For 6 films with (010) faces, the electron affinity and band gap were calculated with revPBE using Quantum ESPRESSO 7.5, and the results are collected below. Before these calculations, all structures had been relaxed with PBEsol.

| crystal | crystal structure | film | electron affinity (eV) | band gap (eV) |
|---|---|---|---|---|
| ZnCdO2(010) | Pmc2_1 | 18.0 Å | 4.987 | 0.376 |
| GeSnS2(010) | Cm | 5.9 Å | 3.713 | 0.471 |
| BiSb3Te4Se2(010) | Cm | 8.4 Å | 3.962 | 0.791 |
| Ta2O5(010) | Pmmn | 19.5 Å | 4.420 | 1.034 |
| ZrTiPb2O6(010) | Amm2 | 16.0 Å | 2.759 | 2.551 |
| AlHO2(010) | Pnma | 7.1 Å | 2.327 | 4.036 |

Crystals with a larger band gap mostly have a smaller electron affinity. Ta2O5(010) and GeSnS2(010) go against this: Ta2O5(010) has a band gap of 1.034 eV and GeSnS2(010) one of 0.471 eV, but the electron affinity is 4.420 eV for Ta2O5(010) and 3.713 eV for GeSnS2(010), so that of Ta2O5(010) is larger.